The table below lists the density and mean nearest-neighbour distance of 14 crystals of space group P-4m2, calculated with PBE in VASP 6.6.1.

\begin{tabular}{lrr}
\hline
crystal & density (g/cm³) & mean nearest-neighbour distance (Å) \\
\hline
SnPb3 & 7.3 & 3.000 \\
Ni3Ag3Sn2 & 9.6 & 2.709 \\
Ti2Pt2SiGe & 9.3 & 2.563 \\
MgZnSe2 & 4.1 & 2.521 \\
Al3Ga3As4P2 & 4.0 & 2.439 \\
CuAgCl2 & 4.3 & 2.422 \\
V2Co2SiSn & 6.9 & 2.412 \\
ZnS3 & 3.6 & 2.373 \\
Si11Ge & 2.6 & 2.373 \\
LuMgAlC2 & 5.5 & 2.237 \\
Ga2AsN & 5.5 & 2.166 \\
B2SbAs & 5.6 & 2.160 \\
YInAs2N4 & 6.4 & 2.129 \\
Mn3Fe3Sn2N2 & 8.3 & 2.116 \\
\hline
\end{tabular}

Of all entries, Ni3Ag3Sn2 has the highest density, at 9.6 g/cm³, while Si11Ge has the lowest density, at 2.6 g/cm³. In this set of crystals, density and mean nearest-neighbour distance do not appear to be related in any clear way. Of the crystals listed, 4 contain tin. Their mean density is 8.0 g/cm³, against 5.1 g/cm³ for the remainder.